The shear modulus and formation energy in the following table were computed in the unnamed plane-wave code with r2SCAN, for 9 crystals that contain niobium.

| crystal | structure | shear modulus (GPa) | formation energy (eV/atom) |
|---|---|---|---|
| NbCo4Mo | C2/m | 73.7 | 0.11 |
| NbMoSi | P3m1 | 48.7 | 0.09 |
| NbW4Mo | C2/m | 140.5 | -0.05 |
| TiNb2SiC4 | P3m1 | 60.7 | -0.14 |
| TaNb2C3 | R32 | 110.3 | -0.27 |
| Nb4CN3 | Pm-3m | 172.6 | -1.01 |
| HfNbCN | P4/mmm | 188.0 | -1.27 |
| Ta2NbN3 | R32 | 250.2 | -1.34 |
| ZrNb3N4 | P-6m2 | 193.2 | -1.44 |

Looking down the columns, the crystals with the higher shear modulus usually have the lower formation energy. NbCo4Mo and NbMoSi go against this. The shear modulus of NbCo4Mo is higher (73.7 GPa against 48.7 GPa), but its formation energy is higher than that of NbMoSi (0.11 eV/atom against 0.09 eV/atom).